### Mean nearest-neighbour distance, lattice parameter b and lattice parameter c for crystals of space group P2/c that contain oxygen

The mean nearest-neighbour distance, lattice parameter b and lattice parameter c of 10 crystals of space group P2/c that contain oxygen in this table come from PET-OMAD-S calculations in UPET.

```
crystal  mean nearest-neighbour distance (Å)   b (Å)  c (Å)
SiGeO4                                1.7892  5.1941  4.636
ZnMoO4                                1.8560  5.7325  4.864
NbAlO4                                1.8933  5.4467  4.869
ZnWO4                                 1.8772  5.7174  4.913
MgWO4                                 1.8803  5.6823  4.929
NbGaO4                                1.9194  5.5746  4.949
GeSnO4                                1.9109  5.5265  5.005
NbInO4                                1.9555  5.7995  5.146
LuNbO4                                1.9584  5.5604  5.215
LuTaO4                                1.9720  5.7180  5.234
```

Crystals with a larger lattice parameter c mostly have a larger mean nearest-neighbour distance as well. The trend fails for ZnWO4 against NbAlO4. Lattice parameter c: 4.913 Å and 4.869 Å. Mean nearest-neighbour distance: 1.8772 Å and 1.8933 Å. So ZnWO4 has the larger lattice parameter c, yet its mean nearest-neighbour distance is smaller. Down one group the mean nearest-neighbour distance rises steadily, as the series NbAlO4 1.8933 Å, NbGaO4 1.9194 Å, NbInO4 1.9555 Å shows.